Calculated density and mean nearest-neighbour distance: crystals that contain oxygen

Calculated density and mean nearest-neighbour distance are given here for 10 crystals that contain oxygen. The method is rigid-ion Morse, and the program is LAMMPS. Unlike the other columns, the mean atomic mass follows directly from the formula.

```
crystal        structure  mean atomic mass (u)  density (g/cm³)  mean nearest-neighbour distance (Å)
SiO2                Pccn                 20.03             2.44                                1.596
Mg4SiGeO8          F-43m                 23.28             3.85                                1.798
Ca4Ti2SiGeO12     I4/mmm                 27.44             4.24                                2.006
SiGe3O8             C2/m                 31.16             5.66                                1.856
Ti3SnO8             C2/m                 32.53             4.99                                1.960
Mg3Zn5O8              C2                 32.99             4.45                                1.949
NiO                 Cmcm                 37.35             6.73                                2.097
ZrSnO4              Pmma                 45.66             6.11                                2.064
Zn2Sn3O8            C2/m                 47.30             6.38                                2.004
BaMgO2            P4/mmm                 48.41             4.88                                2.544
```

At 2.544 Å, BaMgO2 has the largest mean nearest-neighbour distance in the table. At the other end stands SiO2, with 1.596 Å. In most pairs of crystals, the one with the higher mean atomic mass also has the larger mean nearest-neighbour distance. One exception is Mg3Zn5O8. Its mean atomic mass of 32.99 u exceeds the 27.44 u of Ca4Ti2SiGeO12. Its mean nearest-neighbour distance, 1.949 Å, is nevertheless smaller than the 2.006 Å of Ca4Ti2SiGeO12.